Crystals of space group P4mm that contain carbon and their calculated lattice parameter c, density and elastic constant C12

For 8 crystals of space group P4mm that contain carbon we calculated the lattice parameter c, density and elastic constant C12 with PBEsol in the unnamed plane-wave code, and the table collects the results. Keep in mind that the mean atomic mass comes from the formula, not from the calculations.

| crystal | mean atomic mass (u) | c (Å) | density (g/cm³) | C12 (GPa) |
|---|---|---|---|---|
| Nb2W2CN | 96.58 | 7.7146 | 12.810 | 193 |
| CsTi2PC | 54.33 | 7.2669 | 3.796 | 67 |
| RbTi2PC | 44.84 | 6.9213 | 3.298 | 70 |
| Nb2Si2CN | 44.67 | 6.9601 | 6.502 | 172 |
| Ti3NbCN3 | 36.32 | 8.5306 | 6.171 | 242 |
| KTi2PC | 35.56 | 6.6126 | 2.750 | 72 |
| TiVCN | 31.21 | 8.3413 | 5.708 | 207 |
| Ti3VCN3 | 31.07 | 8.3725 | 5.600 | 211 |

The elastic constant C12 spans from 67 GPa for CsTi2PC up to 242 GPa for Ti3NbCN3. If you sort by lattice parameter c, the elastic constant C12 tends to climb along with it. It is a tendency, not a strict rule. CsTi2PC and KTi2PC go against the trend. CsTi2PC has the larger lattice parameter c of the two (7.2669 Å versus 6.6126 Å), but its elastic constant C12 of 67 GPa is lower than the 72 GPa we get for KTi2PC. The 3 crystals that contain phosphorus have a mean elastic constant C12 of 70 GPa. For the rest, the mean is 205 GPa. Take RbTi2PC and Nb2Si2CN, with lattice parameter c values of 6.9213 Å and 6.9601 Å. Those are nearly the same, but the elastic constant C12 comes out as 70 GPa for RbTi2PC and 172 GPa for Nb2Si2CN. The elastic constant C12 decreases steadily in KTi2PC 72 GPa, RbTi2PC 70 GPa, CsTi2PC 67 GPa, where one element steps down its group in the periodic table.